## Point defects in crystals that contain aluminium compared by gap between filled and empty levels and maximum atomic spin moment

The 15 point defects in crystals that contain aluminium in this table are compared by gap between filled and empty levels and maximum atomic spin moment. The calculations used r2SCAN and were run in VASP. Structural relaxation preceded the calculations and was done with PBE.

```
crystal    crystal structure                                      defect  gap between filled and empty levels (eV)  max. spin moment of an atom (μB)
Al3GaB2N6                 Cm           Al interstitial, cell of 37 atoms                                     0.631                             0.210
ScAl2InO6                 R3                  Cd-doped, cell of 40 atoms                                     0.000                             0.094
AlBN2                  P-4m2                  Zn-doped, cell of 32 atoms                                     0.000                             0.129
ScAl2N3                P-3m1            H interstitial, cell of 37 atoms                                     0.073                             0.166
ScAlSb2                  R3m                Al vacancy, cell of 27 atoms                                     0.181                             0.268
ScAlN2                Pmn2_1                Sc vacancy, cell of 31 atoms                                     0.317                             0.542
AlN                 wurtzite           Al interstitial, cell of 37 atoms                                     0.000                             0.049
Al4SbAs3               P-43m                Sb vacancy, cell of 31 atoms                                     0.000                             0.053
Al5BN6                    R3  Al vacancy (site 2 of 3), cell of 47 atoms                                     0.909                             0.536
Al2InN3                   Cm  In vacancy (site 2 of 2), cell of 35 atoms                                     0.161                             0.486
Al2GaP3                   Cm  Ga vacancy (site 2 of 2), cell of 23 atoms                                     0.476                             0.267
YAlInN3                 P3m1                  Si-doped, cell of 24 atoms                                     0.000                             0.145
Al2O3                    R3m                  Ge-doped, cell of 35 atoms                                     0.067                             0.294
AlGa5P6                 P3m1                                      20% Sn                                     0.000                             0.192
Al5GaN6                 P31m                  Pb-doped, cell of 36 atoms                                     0.209                             0.192
```

Similar maximum atomic spin moments do not imply similar gaps between filled and empty levels. The Sc vacancy in ScAlN2 has a maximum atomic spin moment of 0.542 μB and the Al vacancy in Al5BN6 one of 0.536 μB, yet their gaps between filled and empty levels are 0.317 eV and 0.909 eV. With some exceptions, the crystals with larger maximum atomic spin moments are also those with larger gaps between filled and empty levels.

The tendency does not hold for the In vacancy in Al2InN3 and the Al interstitial in Al3GaB2N6. The maximum atomic spin moment of the In vacancy in Al2InN3, 0.486 μB, is larger than that of the Al interstitial in Al3GaB2N6, 0.210 μB, but its gap between filled and empty levels, 0.161 eV, is smaller than the 0.631 eV of the Al interstitial in Al3GaB2N6. Of the crystals in the table, 3 contain boron. Their mean gap between filled and empty levels is 0.513 eV, against 0.124 eV for the remaining crystals.